Results for sheets that contain aluminium: mean nearest-neighbour distance and band gap

This memo covers 12 sheets that contain aluminium. For each one the table gives mean nearest-neighbour distance and band gap, as calculated with PBEsol in GPAW.

| crystal | mean nearest-neighbour distance (Å) | band gap (eV) |
|---|---|---|
| Al5GaSe6 | 2.45 | 2.012 |
| Al5GaSe3S3 | 2.35 | 1.740 |
| AlSbTeSe2 | 2.73 | 0.556 |
| Al3GaTe2Se2 | 2.53 | 1.530 |
| TaAlTe2Se2 | 2.61 | 0.000 |
| VAlTe4 | 2.71 | 0.000 |
| NbAlTe2Se2 | 2.61 | 0.000 |
| Al8Te2Se5S | 2.45 | 1.712 |
| Al8Te4Se3S | 2.52 | 1.338 |
| AlGa2Sb3Te9 | 2.84 | 0.000 |
| AlGa3Te2Se2 | 2.51 | 1.456 |
| Al5GaTe3Se3 | 2.51 | 1.870 |

The 6 crystals that contain gallium have a mean band gap of 1.435 eV, against 0.601 eV for the rest. In most cases a larger mean nearest-neighbour distance goes along with a smaller band gap. AlSbTeSe2 goes against this: its mean nearest-neighbour distance is larger than that of TaAlTe2Se2 (2.73 Å against 2.61 Å), yet its band gap is larger (0.556 eV against 0.000 eV). The same kind of exception shows up for Al5GaTe3Se3 and Al8Te2Se5S. Although Al5GaTe3Se3 has the larger mean nearest-neighbour distance of the two (2.51 Å vs. 2.45 Å), its band gap of 1.870 eV is larger than the 1.712 eV of Al8Te2Se5S.